For 7 crystals that contain hafnium, the density and mean nearest-neighbour distance were calculated with WC, using SIESTA. The results are given in the table below. The mean atomic mass follows from the chemical formula alone and is not a result of the calculations.

```json
[
  {"crystal": "ZrHfN2", "structure": "C2/m", "mean atomic mass (u)": 74.43, "density (g/cm³)": 10.5, "mean nearest-neighbour distance (Å)": 2.2560},
  {"crystal": "HfTiGe2", "structure": "Pmmn", "mean atomic mass (u)": 92.90, "density (g/cm³)": 9.0, "mean nearest-neighbour distance (Å)": 2.6486},
  {"crystal": "HfCoNiSi2", "structure": "C2/m", "mean atomic mass (u)": 70.46, "density (g/cm³)": 8.8, "mean nearest-neighbour distance (Å)": 2.3578},
  {"crystal": "ZrHfO4", "structure": "Pban", "mean atomic mass (u)": 55.62, "density (g/cm³)": 8.4, "mean nearest-neighbour distance (Å)": 2.0564},
  {"crystal": "HfSi2GeO8", "structure": "I-4m2", "mean atomic mass (u)": 36.27, "density (g/cm³)": 5.9, "mean nearest-neighbour distance (Å)": 1.7059},
  {"crystal": "Zr2HfVS8", "structure": "C222", "mean atomic mass (u)": 55.70, "density (g/cm³)": 4.3, "mean nearest-neighbour distance (Å)": 2.4383},
  {"crystal": "HfWS5", "structure": "I4mm", "mean atomic mass (u)": 74.66, "density (g/cm³)": 3.6, "mean nearest-neighbour distance (Å)": 2.2820}
]
```

In most cases, the crystals with a larger mean nearest-neighbour distance are also those with a higher mean atomic mass. The tendency does not hold for every pair. For Zr2HfVS8, the mean nearest-neighbour distance is larger than for ZrHfN2 (2.4383 Å and 2.2560 Å), but the mean atomic mass is lower (55.70 u and 74.43 u). Of all crystals listed, HfTiGe2 has the largest mean nearest-neighbour distance (2.6486 Å), while HfSi2GeO8 has the smallest (1.7059 Å).